The density of states near the Fermi level and distance to the site's neighbours of 10 point defects in crystals that contain silver were computed in the unnamed code at the PBEsol level and are listed here.

| crystal | crystal structure | defect | DOS within 0.4 eV of the Fermi level (states/eV per atom) | mean distance to neighbours (Å) |
|---|---|---|---|---|
| Ag6Au7 | R-3m | Pb-doped, cell of 52 atoms | 0.3 | 3.259 |
| NaAg2 | P6/mmm | Cd-doped, cell of 27 atoms | 0.3 | 3.018 |
| Cu3Ag3Sn2 | Pm | Cd-doped, cell of 32 atoms | 0.2 | 2.912 |
| Al2CuAg | P-6m2 | 25% In | 0.4 | 2.909 |
| AgAu3 | I4/mmm | Li-doped, cell of 32 atoms | 0.3 | 2.844 |
| BaMgAgGe2 | I-4m2 | Sn-doped, cell of 25 atoms | 0.3 | 2.811 |
| Cu2AgSn | Pmn2_1 | In-doped, cell of 32 atoms | 0.3 | 2.796 |
| AgAu2Pt3 | C2 | 5.56% Li | 0.8 | 2.794 |
| AgPt3 | Cu3Au type | 3.7% Ga | 0.8 | 2.767 |
| Ag4TeSe5 | I4/m | S-doped, cell of 30 atoms | 0.4 | 2.695 |

Of all entries, Pb-doped Ag6Au7 reaches the largest distance to the site's neighbours (3.259 Å) and S-doped Ag4TeSe5 the smallest (2.695 Å). In most pairs, the crystal with the larger distance to the site's neighbours has the lower density of states near the Fermi level. Al2CuAg with 25% In and In-doped Cu2AgSn run against this tendency: Al2CuAg with 25% In has the larger distance to the site's neighbours (2.909 Å against 2.796 Å), yet its density of states near the Fermi level is higher, 0.4 states/eV per atom against 0.3 states/eV per atom. Pb-doped Ag6Au7 is a further exception. Its distance to the site's neighbours is larger than that of Cd-doped Cu3Ag3Sn2 (3.259 Å against 2.912 Å), yet its density of states near the Fermi level is higher than that of Cd-doped Cu3Ag3Sn2 (0.3 states/eV per atom against 0.2 states/eV per atom). The distance to the site's neighbours barely differs between In-doped Cu2AgSn (2.796 Å) and AgAu2Pt3 with 5.56% Li (2.794 Å), while the density of states near the Fermi level does: 0.3 states/eV per atom against 0.8 states/eV per atom.